Crystals that contain tellurium: longitudinal speed of sound and transverse speed of sound

Here we compare 9 crystals that contain tellurium by their longitudinal speed of sound and transverse speed of sound. All values come from calculations with PBEsol in VASP 6.6.1.

```
crystal     structure  longitudinal speed of sound (km/s)  transverse speed of sound (km/s)
Cd3HgTe3S         R3m                               3.179                             1.514
PdPt3Te7Se         P1                               3.876                             1.821
Cd4TeSeS2        Amm2                               3.700                             1.695
Hg3Te2S         I-4m2                               2.868                             1.309
Al2Cu2TeS3         C2                               5.403                             2.764
Mg4Te2SeS          Pm                               4.216                             1.970
WTeS            F-43m                               3.154                             1.263
Zn2HgTeSe2       P3m1                               3.548                             1.784
PdPtTe4         P-3m1                               3.467                             1.897
```

When we move to crystals whose transverse speed of sound is higher, the longitudinal speed of sound mostly becomes higher too. Compare PdPtTe4 with Cd4TeSeS2: the transverse speed of sound is 1.897 km/s for PdPtTe4 and 1.695 km/s for Cd4TeSeS2, while the longitudinal speed of sound is 3.467 km/s and 3.700 km/s. So the crystal with the higher transverse speed of sound here has the lower longitudinal speed of sound. Of all entries, Al2Cu2TeS3 has the highest longitudinal speed of sound, at 5.403 km/s, and Hg3Te2S the lowest longitudinal speed of sound, at 2.868 km/s.